Calculated values of transverse speed of sound and Young's modulus are reported here for 9 crystals of space group Pm that contain silicon. They were obtained with UPET 0.3.1 at the PET-OMat-S level.

| crystal | transverse speed of sound (km/s) | Young's modulus (GPa) |
|---|---|---|
| Nb3IrSi4 | 2.67 | 155 |
| Ni3PdPt2SiGe2 | 1.94 | 118 |
| VNi2PtSi4 | 2.56 | 127 |
| Hf4Ti3IrSi8 | 3.01 | 194 |
| Ti3Co2Pt2Si | 2.16 | 127 |
| Pd2PtWSi4 | 2.48 | 158 |
| TaNi2PtSi4 | 2.35 | 132 |
| NbNi2PtSi4 | 2.55 | 132 |
| CoPd3Si4 | 2.89 | 160 |

In most cases, a crystal whose Young's modulus is higher also has a transverse speed of sound that is higher. Pd2PtWSi4 and VNi2PtSi4 provide a counterexample. The Young's modulus of Pd2PtWSi4 is higher (158 GPa against 127 GPa), but the transverse speed of sound of Pd2PtWSi4 is lower (2.48 km/s against 2.56 km/s). The values of Young's modulus span the interval between 118 GPa, for Ni3PdPt2SiGe2, and 194 GPa, for Hf4Ti3IrSi8.